Using VASP, the density of states near the Fermi level, work function and mean nearest-neighbour distance of 10 films with (100) faces were calculated with PBEsol. The results are set out in the table below.

```
crystal	crystal structure	film	DOS within 0.2 eV of the Fermi level (states/eV per atom)	work function (eV)	mean nearest-neighbour distance (Å)
BaNa2Zn6Sn6(100)	–	7 Å, Na at the surface	0.415	4.238	2.839
Nb3Al8(100)	C2/m	4.6 Å	0.495	4.062	2.664
WMo(100)	Cmmm	11.0 Å	0.887	4.122	2.663
TiW2(100)	Fmmm	4.7 Å	1.095	3.719	2.549
InNi2Sb(100)	Pmn2_1	5.8 Å	0.653	4.602	2.529
TiTaSi4(100)	C2/m	20.4 Å	0.532	4.413	2.512
CoIr2(100)	Immm	5.3 Å	1.481	5.002	2.489
PdPtSi2(100)	Pmn2_1	3.5 Å	0.640	4.913	2.407
TiCoSi(100)	Pnma	6.1 Å	0.895	4.698	2.284
CoP(100)	Pnma	12.5 Å	0.582	5.178	2.174
```

The work function ranges from 3.719 eV for TiW2(100) to 5.178 eV for CoP(100). There is a tendency for mean nearest-neighbour distance and work function to run in opposite directions: a larger mean nearest-neighbour distance generally comes with a smaller work function. The tendency has exceptions. One is BaNa2Zn6Sn6(100), which has a larger mean nearest-neighbour distance than TiW2(100) (2.839 Å against 2.549 Å) but a work function of 4.238 eV, larger than the 3.719 eV of TiW2(100). Likewise, CoIr2(100) and TiCoSi(100) do not follow the pattern. The mean nearest-neighbour distance of CoIr2(100) is larger than that of TiCoSi(100) (2.489 Å and 2.284 Å respectively), whereas its work function is larger (5.002 eV against 4.698 eV). A similar mean nearest-neighbour distance does not mean a similar work function. For TiW2(100) the values are 2.549 Å and 3.719 eV, for InNi2Sb(100) they are 2.529 Å and 4.602 eV.